These are my PBEsol results from VASP for 11 crystals that contain hafnium, listing the volume per atom, effective hole mass and effective electron mass of each.

| crystal | structure | volume per atom (Å³) | hole mass (mₑ) | electron mass (mₑ) |
|---|---|---|---|---|
| HfGeSn2O8 | I-4m2 | 12.2 | 1.55 | 0.16 |
| ZrHf3S8 | I-42m | 19.9 | 0.39 | 0.23 |
| HfGeN2 | C2/m | 12.3 | 0.24 | 0.41 |
| HfSnN2 | Ima2 | 16.6 | 0.69 | 0.42 |
| LiHf2SbO6 | I-42m | 12.6 | 1.39 | 0.48 |
| Hf4Ni4Ge3Sn | P-43m | 16.7 | 0.53 | 0.57 |
| Hf2SiGeO8 | P2/c | 11.1 | 2.46 | 0.58 |
| Hf2SiGeO8 | P-1 | 10.4 | 1.98 | 0.73 |
| ZrHf2SiO8 | Cmmm | 11.2 | 2.23 | 0.94 |
| HfTiSn2O8 | P-1 | 11.8 | 1.75 | 1.00 |
| Zr2HfTiO8 | R-3m | 10.3 | 0.73 | 2.10 |

The volume per atom and the effective electron mass run against each other fairly well: a larger volume per atom mostly means a smaller effective electron mass, with some exceptions. It doesn't hold for every pair. For Hf4Ni4Ge3Sn I get a volume per atom of 16.7 Å³ and an effective electron mass of 0.57 mₑ, for HfGeSn2O8 a volume per atom of 12.2 Å³ and an effective electron mass of 0.16 mₑ, so Hf4Ni4Ge3Sn has the larger volume per atom but its effective electron mass is larger.